**Calculated band gaps of crystals that contain yttrium**

The band gaps given here for 10 crystals that contain yttrium are results of PBEsol calculations run in ABINIT. The mean atomic mass is not a result of the calculations but follows from the formula. PBEsol usually gives band gaps that are smaller than the measured values.

| crystal | structure | mean atomic mass (u) | band gap (eV) |
|---|---|---|---|
| YInN2 | P-4m2 | 57.9 | 0.544 |
| Y2Ga3InN6 | P31m | 48.8 | 0.936 |
| YFeS3 | cubic perovskite | 48.2 | 0.000 |
| YSc3N | Pm-3m | 47.6 | 0.000 |
| YGaN2 | P-6m2 | 46.7 | 0.000 |
| Y3GaO6 | R3 | 43.2 | 4.222 |
| YScGa2N4 | Cmmm | 41.2 | 0.000 |
| YAlN2 | P-4m2 | 36.0 | 0.792 |
| YScMn2O6 | P-3m1 | 34.0 | 0.000 |
| YAl4N5 | R-3m | 26.7 | 0.318 |

Sorting by the band gap gives no clear order in the mean atomic mass.